We report the bulk modulus and band gap of 6 crystals that contain chlorine, calculated at the rVV10 level with VASP 6.6.1. The mean atomic mass listed in the table is obtained from the composition alone and not from the calculations.

| crystal | structure | bulk modulus (GPa) | mean atomic mass (u) | band gap (eV) |
|---|---|---|---|---|
| CdCl2 | R-3m | 26.46 | 61 | 3.0 |
| SnCl2 | CdI2 type | 20.34 | 63 | 1.9 |
| MnCl2 | R-3m | 26.11 | 42 | 1.8 |
| VCl2 | C2/m | 28.70 | 41 | 1.4 |
| CdNiCl4 | C2/m | 30.21 | 52 | 1.3 |
| CoCl2 | R-3m | 30.10 | 43 | 0.5 |

- The highest bulk modulus in the table belongs to CdNiCl4 (30.21 GPa), and the lowest to SnCl2 (20.34 GPa).
- On the whole, the data show an inverse tendency, with a smaller band gap mostly found alongside a higher bulk modulus.
- Comparing CdCl2 with SnCl2 illustrates a departure from the trend. With a bulk modulus of 26.46 GPa against 20.34 GPa, CdCl2 might be expected to follow the pattern, yet its band gap of 3.0 eV is larger than the 1.9 eV found for SnCl2.
- Comparing CdCl2 with MnCl2, the bulk modulus is almost unchanged (26.46 GPa and 26.11 GPa), yet the band gap separates them clearly, with 3.0 eV and 1.8 eV.